Calculated values, vdW-DF-cx in SIESTA 5.4.2: degree of spin polarisation near the Fermi level, maximum atomic spin moment and density of states near the Fermi level for 7 crystals that contain cobalt, one row per crystal. Geometries: relaxed earlier with PBEsol, then kept fixed for these calculations.

| crystal | degree of spin polarisation (%) | max. spin moment of an atom (μB) | DOS within 0.2 eV of the Fermi level (states/eV per atom) |
|---|---|---|---|
| Fe2Co2Ni (I4mm) | 73 | 2.58 | 1.27 |
| Co3Cu3Sn2 (R-3m) | 61 | 1.50 | 1.08 |
| Co3Au3Sn2 (R-3m) | 55 | 1.62 | 0.94 |
| TiFeCoNi (Pmm2) | 55 | 2.51 | 0.93 |
| CoRh (CsCl type) | 52 | 1.98 | 1.74 |
| Fe2Co3Ni3 (P4mm) | 51 | 2.70 | 0.81 |
| Co2NiRh (P3m1) | 29 | 1.68 | 1.18 |

The density of states near the Fermi level does not follow the maximum atomic spin moment in any obvious way here. The density of states near the Fermi level of CoRh, 1.74 states/eV per atom, is the highest density of states near the Fermi level here, while that of Fe2Co3Ni3, 0.81 states/eV per atom, is the lowest density of states near the Fermi level.